## Crystals of space group P-3m1: calculated elastic constant C12 and volume per atom

Using VASP at the rVV10 level, I obtained the elastic constant C12 and volume per atom for 6 crystals of space group P-3m1, as tabulated below. The column of mean atomic masses reflects only the composition given by each formula, not the calculations.

```
crystal    C12 (GPa)  volume per atom (Å³)  mean atomic mass (u)
Al2Cd2Se5         36                  25.6                 74.85
Zn2Al2Se5         37                  23.5                 64.40
FeH2O2            38                   8.3                 17.97
Si2SeS3           42                  19.6                 38.55
MgH2O2            48                   8.1                 11.66
NiH2O2            70                   7.8                 18.54
```

A larger volume per atom mostly goes along with a lower elastic constant C12 in this set. Compare Si2SeS3 and FeH2O2. The volume per atom of Si2SeS3 is larger (19.6 Å³ against 8.3 Å³), but its elastic constant C12 is higher (42 GPa against 38 GPa), contrary to the tendency.